In this example we computed the elastic constant C11, formation energy, Young's modulus and elastic constant C12 of 9 crystals with the cubic perovskite structure. Every calculation used r2SCAN and was run in GPAW.

| crystal | C11 (GPa) | formation energy (eV/atom) | Young's modulus (GPa) | C12 (GPa) |
|---|---|---|---|---|
| BaTiS3 | 137 | −1.9102 | 111.15 | 54.7 |
| CsPbCl3 | 59 | −1.7652 | 28.01 | 8.5 |
| CsSnCl3 | 59 | −1.6299 | 29.46 | 10.3 |
| CsGeBr3 | 56 | −1.3497 | 38.35 | 11.7 |
| CsGeI3 | 44 | −1.0585 | 32.06 | 8.8 |
| TlPbI3 | 44 | −0.7549 | 17.47 | 4.5 |
| CsSnI3 | 42 | −1.1959 | 22.58 | 5.4 |
| CsPbI3 | 41 | −1.3182 | 20.47 | 4.9 |
| CsCdI3 | 39 | −1.2813 | 28.24 | 14.0 |

The formation energy was highest for TlPbI3 at −0.7549 eV/atom and lowest for BaTiS3 at −1.9102 eV/atom. The formation energy and the elastic constant C11 tended to move in opposite directions. Crystals whose formation energy was higher mostly had an elastic constant C11 that was lower. The trend breaks for TlPbI3 and CsCdI3. Although the formation energy of TlPbI3 is higher (−0.7549 eV/atom, compared with −1.2813 eV/atom for CsCdI3), the elastic constant C11 of TlPbI3 is higher (44 GPa, compared with 39 GPa). Likewise, CsGeI3 had a higher formation energy than CsPbI3 (−1.0585 eV/atom versus −1.3182 eV/atom). Its elastic constant C11, however, was higher: we obtained 44 GPa for CsGeI3 and 41 GPa for CsPbI3. Averaged over the 5 crystals that contain iodine, the formation energy was −1.1218 eV/atom. Averaged over the others, it was −1.6637 eV/atom. The formation energy decreased steadily along the series CsGeI3 −1.0585 eV/atom, CsSnI3 −1.1959 eV/atom, CsPbI3 −1.3182 eV/atom, where one element went down its group of the periodic table.